# Calculated volume per atom and density for crystals that contain arsenic

Using GPAW 26.7.0 with PBE, we calculated the volume per atom and density for 12 crystals that contain arsenic. The table shows what came out. The column with the mean atomic mass needs no calculation, since the formula fixes it.

```
crystal         structure  volume per atom (Å³)  density (g/cm³)  mean atomic mass (u)
TiAs          zinc blende                23.915              4.3                 61.39
Cd2BiAsS6           P-31c                25.729              4.5                 70.11
Zn3As2              Pn-3m                20.997              5.5                 69.20
AlGa2As2N           I-4m2                19.269              4.7                 55.05
AlFeAs2O6             R3m                12.717              4.3                 32.87
Al4As3P             Pm-3m                18.126              4.2                 45.46
GaAs                 R-3m                24.372              4.9                 72.32
In6SbAs4P            P3m1                29.934              5.3                 95.11
Ge3As4              P-43m                24.047              5.1                 73.94
HfRh3Ir3As4          Amm2                15.917             12.9                123.96
Al2In2SbAs2P           Pm                27.061              4.5                 73.27
In8As7P                R3                26.439              5.8                 92.12
```

- The density spans from 4.2 g/cm³ for Al4As3P to 12.9 g/cm³ for HfRh3Ir3As4.
- As a rule of thumb for this table, the density is higher in crystals whose mean atomic mass is higher.
- Al2In2SbAs2P and Zn3As2 go against this. Although Al2In2SbAs2P has the higher mean atomic mass of the two, 73.27 u against 69.20 u, its density is lower, 4.5 g/cm³ against 5.5 g/cm³.
- Because density equals the mean atomic mass over the volume per atom, a crystal with heavier atoms can still be the less dense one if those atoms take up enough room. This is what happens for Al2In2SbAs2P, with a volume per atom of 27.061 Å³ against 20.997 Å³ for Zn3As2.